Surface energy and mean nearest-neighbour distance in films with (100) faces

For 12 films with (100) faces, the table gives the surface energy and mean nearest-neighbour distance as calculated with SevenNet-l3i5 in SevenNet 0.13.0.

```
crystal	crystal structure	film	surface energy (J/m²)	mean nearest-neighbour distance (Å)
ZrGa3(100)	I4/mmm	3.9 Å	1.27	2.81
RhO2(100)	rutile	11.2 Å	1.45	1.95
CoNiSiGe(100)	P2_1	9.1 Å	0.71	2.34
K2PbPCl(100)	Cmmm	6.5 Å	0.06	3.01
GaIn2As3(100)	Imm2	4.2 Å	0.39	2.52
ScAlO3(100)	C2/m	10.6 Å	1.50	1.90
ZrO2(100)	P4_2/nmc	5.4 Å	1.53	2.09
SrTiO3(100)	I4/mcm	8.3 Å	0.98	2.01
BaNi2AsP(100)	I4mm	4.0 Å	0.65	2.35
AlGa2N3(100)	Imm2	6.3 Å	1.86	1.87
SiGeN2O(100)	P2_1	14.3 Å	1.66	1.70
TiNbO4(100)	I-4m2	3.9 Å	0.54	1.89
```

Of all entries, AlGa2N3(100) shows the highest surface energy (1.86 J/m²), while K2PbPCl(100) shows the lowest surface energy (0.06 J/m²). Crystals with a larger mean nearest-neighbour distance mostly have a lower surface energy. Compare ZrGa3(100) and TiNbO4(100). The mean nearest-neighbour distance of ZrGa3(100) is larger, 2.81 Å against 1.89 Å, but its surface energy is higher: 1.27 J/m² against 0.54 J/m². AlGa2N3(100) and TiNbO4(100) have nearly the same mean nearest-neighbour distance, 1.87 Å and 1.89 Å, yet their surface energy differs clearly: 1.86 J/m² against 0.54 J/m².